The following table holds calculated mean nearest-neighbour distance and surface energy for 14 films that contain nitrogen. We run all calculations with MACE-MPA-0 in MACE.

| crystal | crystal structure | film | mean nearest-neighbour distance (Å) | surface energy (J/m²) |
|---|---|---|---|---|
| BN(110) | zinc blende | 7.7 Å | 1.52 | 2.852 |
| ZrSiN2O(010) | Cc | 8.6 Å | 1.73 | 1.271 |
| Y2Si3N4O3(100) | P-42_1m | 11.4 Å | 1.77 | 2.227 |
| ZnMoN2(11-20) | P6_3/mmc | 4.3 Å | 1.90 | 1.278 |
| AlGa2N3(100) | Cmc2_1 | 14.2 Å | 1.90 | 1.599 |
| ScAlN2(11-20) | P3m1 | 10.0 Å | 1.91 | 1.361 |
| Al2PN(100) | P-4m2 | 16.0 Å | 2.06 | 0.850 |
| HfTi2N3(10-10) | P-3m1 | 10.7 Å | 2.07 | 2.533 |
| Ta2N(110) | I4_1/amd | 7.7 Å | 2.07 | 2.272 |
| Li5NCl2(11-20) | R-3m | 9.0 Å | 2.14 | 0.510 |
| ZrNbCN(11-20) | R3m | 4.8 Å | 2.19 | 2.696 |
| Zr4CN3(010) | C2/m | 8.0 Å | 2.21 | 2.486 |
| MgHf2IN3(110) | P4/mmm | 4.5 Å | 2.25 | 0.581 |
| ZrN(001) | rock salt | 15.9 Å | 2.26 | 1.401 |

In this table, mean nearest-neighbour distance and surface energy show no clear relation.